Below are the lattice parameter a and elastic constant C12 for 11 crystals of space group I-42m that contain sulfur, calculated with PET-MAD-S 1.6 as implemented in UPET 0.3.1.

\begin{tabular}{lrr}
\hline
crystal & a (Å) & C12 (GPa) \\
\hline
Be2GaCuS4 & 5.08 & 65.4 \\
ScZn2CuS4 & 5.39 & 62.9 \\
Be2InCuS4 & 5.13 & 61.6 \\
BeAg2GeS4 & 5.06 & 56.8 \\
BeAg2SnS4 & 5.24 & 55.2 \\
CdAg2SiS4 & 5.53 & 54.0 \\
BeAg2PbS4 & 5.37 & 53.4 \\
Li2CdSiS4 & 5.47 & 45.5 \\
TiAg4S4 & 6.01 & 43.8 \\
Na2CdSiS4 & 5.51 & 42.6 \\
Na2SrSiS4 & 7.11 & 11.5 \\
\hline
\end{tabular}

Of all the entries, Na2SrSiS4 shows the largest lattice parameter a (7.11 Å) and BeAg2GeS4 the smallest (5.06 Å). On the whole, a larger lattice parameter a goes along with a lower elastic constant C12 in this set.

This does not hold for ScZn2CuS4 and BeAg2GeS4: the lattice parameter a of ScZn2CuS4 is larger (5.39 Å compared with 5.06 Å), but its elastic constant C12 is higher, 62.9 GPa against 56.8 GPa. The lattice parameter a increases monotonically through BeAg2GeS4 5.06 Å, BeAg2SnS4 5.24 Å, BeAg2PbS4 5.37 Å, which differ only by one element moving down its group.